Using MACE with MACE-MPA-0+D3(BJ), the elastic constant C33, elastic constant C13, Poisson's ratio and minimum optical phonon frequency were calculated for 9 crystals of space group R3m that contain selenium, and the results are collected in the table below.

\begin{tabular}{lrrrr}
\hline
crystal & C33 (GPa) & C13 (GPa) & Poisson's ratio & min. optical phonon at Γ (cm⁻¹) \\
\hline
GaTlTeSe & 37.51 & 12.4 & 0.2720 & 37 \\
SbAsTeSe2 & 44.14 & 33.3 & 0.3184 & 66 \\
Sb3AsTe4Se2 & 49.32 & 30.0 & 0.2959 & 26 \\
Sc2Te2Se & 51.00 & 6.0 & 0.1908 & 58 \\
NbCu3Te3Se & 58.03 & 15.4 & 0.2171 & 55 \\
MgCd4Te2Se3 & 66.42 & 29.1 & 0.3680 & 20 \\
CdPbSeS & 90.56 & 48.8 & 0.3289 & 62 \\
MgZn3CdSe5 & 100.06 & 36.0 & 0.3474 & 26 \\
ZnAl4As4Se & 148.86 & 51.5 & 0.3213 & 45 \\
\hline
\end{tabular}

MgCd4Te2Se3 has the highest Poisson's ratio in the table (0.3680), while the lowest Poisson's ratio belongs to Sc2Te2Se (0.1908). There is a general tendency for the Poisson's ratio and the elastic constant C13 to rise together, so a higher Poisson's ratio usually comes with a higher elastic constant C13. MgCd4Te2Se3 departs from this tendency: its Poisson's ratio is higher than that of ZnAl4As4Se (0.3680 against 0.3213), yet its elastic constant C13 is lower (29.1 GPa against 51.5 GPa). The elastic constant C13 of SbAsTeSe2 is 33.3 GPa and that of ZnAl4As4Se is 51.5 GPa, a clear difference, even though their Poisson's ratio is nearly the same (0.3184 and 0.3213).